### Crystals that contain sodium: calculated density, bulk modulus and Young's modulus

For each of 12 crystals that contain sodium, the workflow calculated the density, bulk modulus and Young's modulus with PET-MAD-S 1.6, using UPET. The results are collected in the following table.

```
crystal             density (g/cm³)  bulk modulus (GPa)  Young's modulus (GPa)
NaF (zinc blende)             2.134               36.57                   18.6
NaInS2 (I-42d)                3.168               32.18                   25.3
NaAgICl (P4/mmm)              4.574               30.50                   32.7
Ba2Na2CS (P-6m2)              4.008               34.44                   36.5
BaNaLi4Si2 (Pmm2)             2.260               27.01                   45.1
Na2Hf3Cl8 (R3m)               4.752               35.50                   45.5
NaLi3Ga4S8 (P-4)              2.871               44.78                   50.3
NaHfAl4 (Pm)                  4.561               73.53                   79.2
Na4WMoO8 (F-43m)              4.463               58.41                   80.1
Na3Sc3Ag6AsP5 (P3)            5.383               67.38                   90.7
NaSnN (P6_3mc)                4.893               52.88                  108.0
NaCo2AgO4 (C2/m)              6.558              168.08                  148.2
```

Looking at the bulk modulus column, NaCo2AgO4 stands at the top with 168.08 GPa, whereas BaNaLi4Si2, at 27.01 GPa, has the lowest bulk modulus of the table. The two properties tend to move together: where the Young's modulus is higher, the bulk modulus is usually higher too. The tendency does not hold for BaNaLi4Si2 and NaF. Here the crystal with the higher Young's modulus is BaNaLi4Si2 (45.1 GPa against 18.6 GPa), but the bulk modulus of BaNaLi4Si2 (27.01 GPa) is lower than that of NaF (36.57 GPa).